## Table of Young's modulus, mean nearest-neighbour distance, formation energy and density for crystals of three elements

Each of the 19 crystals of three elements in the table was calculated with PET-OMat-S in UPET 0.3.1, and the columns give the resulting Young's modulus, mean nearest-neighbour distance, formation energy and density.

```
crystal             Young's modulus (GPa)  mean nearest-neighbour distance (Å)  formation energy (eV/atom)  density (g/cm³)
TaMoB4 (P-6m2)                      492.6                                1.947                     -0.5138             9.31
Ge2SnPb (R3m)                        56.8                                2.719                      0.1522             6.16
Fe3Pd2Pt (P4/mmm)                   204.1                                2.685                     -0.1206            11.49
Al2TeC (R3m)                         86.0                                2.156                      0.0255             4.13
TiNi4Mo (F-43m)                     238.2                                2.493                     -0.1491             8.46
ScAlN2 (R-3m)                       346.9                                2.126                     -1.5445             4.15
NiRuSi4 (C2/m)                      149.0                                2.353                     -0.3842             5.38
Pt2SiGe (P4mm)                      123.9                                2.487                     -0.4684            12.93
BaCd2Sb2 (P-3m1)                     38.5                                3.067                     -0.5341             5.98
AlW3C2 (P6_3/mmc)                   263.5                                2.246                      0.0718            13.33
HfSi5N8 (R-3m)                      459.5                                1.853                     -0.9178             5.47
Si4PbC5 (Cm)                        349.3                                1.920                      0.1599             5.35
ScHfNi4 (F-43m)                     177.5                                2.577                     -0.5023             9.29
Cr3CuN (Pm-3m)                      230.9                                2.048                     -0.1075             7.17
ScGa3C3 (P6_3/mmc)                  265.4                                2.103                      0.0769             5.60
NbSiC2 (P-4m2)                      120.7                                1.968                      0.2040             4.82
LiAlGe (P4/nmm)                      51.1                                2.629                     -0.2501             3.20
Pd4SiGe (P4/mmm)                    111.1                                2.491                     -0.5434             8.93
TaRu3Si2 (P4/mmm)                   243.4                                2.560                     -0.5419            10.92
```

The highest Young's modulus in the table belongs to TaMoB4 (492.6 GPa), the lowest to BaCd2Sb2 (38.5 GPa). As a tendency, Young's modulus and mean nearest-neighbour distance move in opposite directions across these crystals. Compare TaRu3Si2 and NbSiC2: the Young's modulus is 243.4 GPa for TaRu3Si2 and 120.7 GPa for NbSiC2, yet the mean nearest-neighbour distance of TaRu3Si2, 2.560 Å, is larger than that of NbSiC2, 1.968 Å. The tendency also fails for Fe3Pd2Pt relative to Al2TeC: despite a higher Young's modulus (204.1 GPa against 86.0 GPa), Fe3Pd2Pt shows a larger mean nearest-neighbour distance, namely 2.685 Å against 2.156 Å. The 3 crystals that contain nitrogen have a mean Young's modulus of 345.8 GPa, the others a mean of 185.7 GPa.